Below are 8 crystals of space group P3m1, each with its elastic constant C33, estimated Vickers hardness and Debye temperature as calculated with PET-OMAD-S in UPET.

```
crystal,C33 (GPa),estimated Vickers hardness (GPa),elastic Debye temperature (K)
AlIn5Sb4P2,93.7,3.10,211.1
In6SbAs4P,96.9,2.86,202.4
Si2Sn,126.3,4.97,329.7
Ga3As2P,136.7,5.82,330.7
GaAlAs2,142.4,5.38,329.4
AlGaIn2P4,146.8,5.23,340.5
Al3BAs2P2,191.2,6.64,453.9
AlGaIn4N6,267.4,8.96,423.5
```

The elastic constant C33 ranges from 93.7 GPa for AlIn5Sb4P2 up to 267.4 GPa for AlGaIn4N6. Crystals with a higher elastic constant C33 mostly have a higher estimated Vickers hardness too. Ga3As2P and AlGaIn2P4 are one counterexample. The elastic constant C33 of AlGaIn2P4 (146.8 GPa) is higher than that of Ga3As2P (136.7 GPa), but the estimated Vickers hardness of AlGaIn2P4 (5.23 GPa) is lower than that of Ga3As2P (5.82 GPa). Of the crystals here, 5 contain aluminium. The elastic constant C33 averages 168.3 GPa among them and 120.0 GPa among the rest.